Calculated minimum direct gap and density for crystals of space group P3m1

The table below lists the minimum direct gap and density of 8 crystals of space group P3m1, all of which I calculated with PBEsol in Quantum ESPRESSO 7.5.

| crystal | minimum direct gap (eV) | density (g/cm³) |
|---|---|---|
| LaYS3 | 2.0 | 4.48 |
| MgCdHgSe3 | 0.2 | 5.73 |
| AlGa2Sb2As | 0.2 | 5.04 |
| GaAl3N4 | 3.3 | 4.01 |
| B2SbP | 1.2 | 4.96 |
| NaYSO | 3.4 | 2.66 |
| ScGaAsN | 1.3 | 4.74 |
| Ca2SbCl | 1.4 | 2.99 |

I see a general tendency for the minimum direct gap to be smaller in crystals whose density is higher. The tendency does not hold for LaYS3 and Ca2SbCl: with 4.48 g/cm³ the density of LaYS3 is higher than the 2.99 g/cm³ of Ca2SbCl, while the minimum direct gap of LaYS3, 2.0 eV, is larger than that of Ca2SbCl, 1.4 eV. No crystal here exceeds the density of MgCdHgSe3, which is 5.73 g/cm³, and none falls below that of NaYSO, which is 2.66 g/cm³.